The following table holds the minimum direct gap and effective electron mass of 8 crystals of space group C2/c. The values come from calculations in GPAW with r2SCAN. The mean atomic mass follows from the chemical formula and is not a result of the calculations.

| crystal | minimum direct gap (eV) | electron mass (mₑ) | mean atomic mass (u) |
|---|---|---|---|
| Si2GeO6 | 4.621 | 0.53 | 25.0 |
| TaPO5 | 4.143 | 0.88 | 41.7 |
| YIn2N3 | 1.474 | 0.16 | 60.1 |
| VPO5 | 1.504 | 1.00 | 23.1 |
| Si2SnO6 | 4.199 | 0.49 | 30.1 |
| Li7NbAs4 | 1.776 | 0.92 | 36.8 |
| Sc3InN4 | 1.545 | 0.44 | 38.2 |
| Ta2O5 | 3.807 | 2.03 | 63.1 |

Si2GeO6 shows the largest minimum direct gap in the table, 4.621 eV. The smallest minimum direct gap, 1.474 eV, belongs to YIn2N3. Within this table, knowing the mean atomic mass of a crystal does not indicate its minimum direct gap. Splitting the table gives 5 crystals that contain oxygen, with a mean minimum direct gap of 3.655 eV. The other crystals average 1.598 eV.